# Crystals of space group R3 compared by band gaps

Using ABINIT with PBEsol, we obtained the band gaps of 8 crystals of space group R3, listed in the table below. Mean atomic masses are taken from the formulas and do not depend on the calculations. These results say nothing about whether every crystal here can be made. Some of them exist only on paper.

| crystal | band gap (eV) | mean atomic mass (u) |
|---|---|---|
| Li7SbO6 | 3.71 | 19.0 |
| HfZn2SiO6 | 3.49 | 43.3 |
| HfZn2GeO6 | 3.08 | 47.8 |
| HfZn2SnO6 | 2.68 | 52.4 |
| Al2GaBiO6 | 2.53 | 42.9 |
| Ru4Si3Ge | 0.17 | 70.1 |
| Ru4Si3Pb | 0.00 | 87.0 |
| TaCr3Si4 | 0.00 | 56.2 |

The series HfZn2SiO6 3.49 eV, HfZn2GeO6 3.08 eV, HfZn2SnO6 2.68 eV replaces one element by the next heavier one in its group. The band gap drops each time. The mean atomic mass and the band gap tend to move in opposite directions. Where the mean atomic mass is higher, the band gap is mostly smaller. Compare HfZn2GeO6 and Al2GaBiO6: the mean atomic mass is 47.8 u for HfZn2GeO6 and 42.9 u for Al2GaBiO6, while the band gap is 3.08 eV and 2.53 eV. Against the tendency, the band gap of HfZn2GeO6 is larger. Averaged over the 5 crystals that contain oxygen, the band gap is 3.10 eV. The remaining crystals average 0.06 eV.